Using VASP, the electron affinity, band gap and ionisation energy of 6 films with (110) faces were calculated with HSE06. The results are tabulated below. Structural relaxation had been carried out separately, with PBE, prior to these calculations.

<table>
<tr><th>crystal</th><th>crystal structure</th><th>film</th><th>electron affinity (eV)</th><th>band gap (eV)</th><th>ionisation energy (eV)</th></tr>
<tr><td>Al2SbP(110)</td><td>–</td><td>8 Å, Sb at the surface</td><td>4.036</td><td>0.8</td><td>4.8</td></tr>
<tr><td>PbSe(110)</td><td>rock salt</td><td>8.8 Å</td><td>3.384</td><td>1.8</td><td>5.1</td></tr>
<tr><td>GaP(110)</td><td>zinc blende</td><td>7.8 Å</td><td>3.850</td><td>2.0</td><td>5.8</td></tr>
<tr><td>BP(110)</td><td>zinc blende</td><td>9.6 Å</td><td>4.754</td><td>1.3</td><td>6.1</td></tr>
<tr><td>Pb2ClOF(110)</td><td>Cmme</td><td>8.0 Å</td><td>2.679</td><td>3.5</td><td>6.2</td></tr>
<tr><td>BeSiN2(110)</td><td>I-42d</td><td>5.8 Å</td><td>2.850</td><td>4.3</td><td>7.1</td></tr>
</table>

The highest ionisation energy in the table is found for BeSiN2(110) (7.1 eV), the lowest for Al2SbP(110) (4.8 eV). In general, the band gap is larger where the ionisation energy is higher. An exception is seen for BP(110) and PbSe(110): BP(110) has the higher ionisation energy of the two (6.1 eV against 5.1 eV), yet its band gap is smaller (1.3 eV against 1.8 eV).